# Calculated densities of states near the Fermi level of crystals that contain tungsten

None of the numbers below were measured. The densities of states near the Fermi level of these 13 crystals that contain tungsten were calculated with r2SCAN in the unnamed code. The atomic positions and cell shapes come from an earlier relaxation with PBEsol. Unlike the other properties, the mean atomic mass needs no calculation beyond simple arithmetic, since it comes straight from the formula.

| crystal | structure | DOS within 0.2 eV of the Fermi level (states/eV per atom) | mean atomic mass (u) |
|---|---|---|---|
| TaW6 | C2/m | 0.365 | 183.4 |
| CoW2 | fluorite | 1.361 | 142.2 |
| WMo2 | Fmmm | 0.512 | 125.2 |
| CoW | WC type | 0.885 | 121.4 |
| TaWN2 | Cm | 0.495 | 98.2 |
| Ta2W3CN4 | Amm2 | 0.322 | 98.1 |
| ZrWN | P4/nmm | 0.842 | 96.4 |
| TaWMoP3 | P3m1 | 0.420 | 92.3 |
| TiWSi2Ge2 | F222 | 0.346 | 72.2 |
| WMo3C4 | Imm2 | 0.178 | 65.0 |
| TaV2WC4 | C2/m | 0.417 | 64.3 |
| V2WCN2 | Amm2 | 0.114 | 54.3 |
| TiWO4 | I-4m2 | 0.292 | 49.3 |

The mean atomic mass generally follows the density of states near the Fermi level. Crystals with a higher density of states near the Fermi level mostly show a higher mean atomic mass, even if not all of them do. ZrWN and TaW6 go against this trend. ZrWN has the higher density of states near the Fermi level (0.842 states/eV per atom against 0.365 states/eV per atom), yet its mean atomic mass is lower, at 96.4 u against 183.4 u. The same thing happens with TaV2WC4 and Ta2W3CN4. With 0.417 states/eV per atom, TaV2WC4 has the higher density of states near the Fermi level of the two (Ta2W3CN4 has 0.322 states/eV per atom), and still its mean atomic mass is lower, at 64.3 u against 98.1 u for Ta2W3CN4. Of all the crystals here, CoW2 has the highest density of states near the Fermi level (1.361 states/eV per atom) and V2WCN2 the lowest (0.114 states/eV per atom). Averaged over the 4 crystals that contain carbon, the density of states near the Fermi level is 0.258 states/eV per atom. Averaged over all the others, it is 0.613 states/eV per atom.